# Volume per atom and density of crystals of space group Im-3m

The following table holds calculated values. It gives the volume per atom and density for 11 crystals of space group Im-3m. The calculations used PBE in VASP 6.6.1. Mean atomic mass comes directly from the formula. The calculations do not produce it.

| crystal | mean atomic mass (u) | volume per atom (Å³) | density (g/cm³) |
|---|---|---|---|
| Si4C3 | 21 | 10.5 | 3.36 |
| Na3F4 | 21 | 12.8 | 2.69 |
| BiO4 | 55 | 13.4 | 6.77 |
| Si7B | 26 | 13.6 | 3.17 |
| Zn4F3 | 46 | 14.6 | 5.17 |
| Li5Au3 | 78 | 15.3 | 8.48 |
| Li3Au5 | 126 | 16.3 | 12.81 |
| Sc3Ge5 | 62 | 19.0 | 5.44 |
| Si6Ge | 34 | 24.8 | 2.31 |
| Sm3Ta | 158 | 29.7 | 8.82 |
| Sr4Bi | 112 | 50.5 | 3.68 |

- Among these crystals, the volume per atom is largest for Sr4Bi (50.5 Å³). It is smallest for Si4C3 (10.5 Å³).
- The table shows a tendency. The volume per atom mostly grows with the mean atomic mass.
- Li5Au3 and Si6Ge form an exception. Li5Au3 has the higher mean atomic mass of the two, with 78 u against 34 u. Its volume per atom, however, is smaller, with 15.3 Å³ against 24.8 Å³.

Measured volumes are usually slightly smaller than those from PBE. So the calculated densities are slightly too low.